Computed effective hole mass, effective electron mass and minimum direct gap for crystals of space group Cm

This brief covers 9 crystals of space group Cm. Their effective hole mass, effective electron mass and minimum direct gap, as listed in the table, were calculated with GLLB-SC in GPAW 26.7.0. Prior to these calculations, all structures were relaxed using PBEsol.

| crystal | hole mass (mₑ) | electron mass (mₑ) | minimum direct gap (eV) |
|---|---|---|---|
| Ge2Bi2Te5 | 0.15 | 0.2 | 0.707 |
| Zn3CdTe4 | 0.21 | 0.1 | 1.752 |
| Ga3InP4 | 0.24 | 0.2 | 2.110 |
| ZnCd3Se4 | 0.29 | 0.1 | 1.569 |
| MgZn2CdSe4 | 0.36 | 0.1 | 2.422 |
| Cd6SeS5 | 0.40 | 0.2 | 2.184 |
| Zn3Cd3SeS5 | 0.42 | 0.2 | 2.575 |
| Si5PbC6 | 0.55 | 0.3 | 1.897 |
| YSc2GaN4 | 0.63 | 0.4 | 2.821 |

In terms of minimum direct gap, YSc2GaN4 (2.821 eV) and Ge2Bi2Te5 (0.707 eV) mark the two ends of the range. In general, the effective hole mass is larger where the minimum direct gap is larger, although the trend is not strict. The tendency does not hold for MgZn2CdSe4 compared with Si5PbC6. Although the minimum direct gap of MgZn2CdSe4 is larger, 2.422 eV as opposed to 1.897 eV, its effective hole mass of 0.36 mₑ is smaller than the 0.55 mₑ of Si5PbC6.